Change in volume per atom and gap between filled and empty levels across carbon-doped crystals that contain tin, computed values

Each of the 11 carbon-doped crystals that contain tin in the table was calculated with PBEsol in the unnamed plane-wave code, and the columns give the change in volume per atom and gap between filled and empty levels that came out.

| crystal | crystal structure | defect | change in volume (%) | gap between filled and empty levels (eV) |
|---|---|---|---|---|
| MgScGaSnN4 | Pm | C-doped, +3.6% biaxial strain in the (100) plane, cell of 32 atoms | 1.35 | 0.372 |
| Ge2SnN4 | Imma | C-doped, cell of 28 atoms | 0.88 | 0.000 |
| Cu2ZnSnSe4 | I-42m | C-doped, cell of 32 atoms | -3.50 | 0.000 |
| SiGe6Sn5 | P31m | C-doped, cell of 36 atoms | -3.47 | 0.000 |
| Si2Ge3SnN8 | Pm | C-doped, cell of 28 atoms | 1.27 | 0.259 |
| Cu2ZnSnS4 | I-4 | C-doped, cell of 32 atoms | -2.66 | 0.000 |
| Sn3N4 | P31c | C-doped, cell of 28 atoms | 0.51 | 0.327 |
| SiGe2Sn | P-4m2 | C-doped, cell of 32 atoms | -3.90 | 0.000 |
| SnS2 | Fd-3m | C-doped, cell of 24 atoms | -0.50 | 0.276 |
| Ca2SnO4 | Pbam | C-doped, cell of 56 atoms | 1.04 | 0.985 |
| Si2Ge3Sn | I-4m2 | C-doped, +1% biaxial strain in the (001) plane, cell of 30 atoms | -2.80 | 0.102 |

There is a tendency in the table: a larger change in volume per atom mostly comes with a larger gap between filled and empty levels. An example that breaks the trend is C-doped Ge2SnN4, which has a larger change in volume per atom than C-doped Si2Ge3Sn (0.88 % and -2.80 %) but a gap between filled and empty levels that is smaller (0.000 eV and 0.102 eV).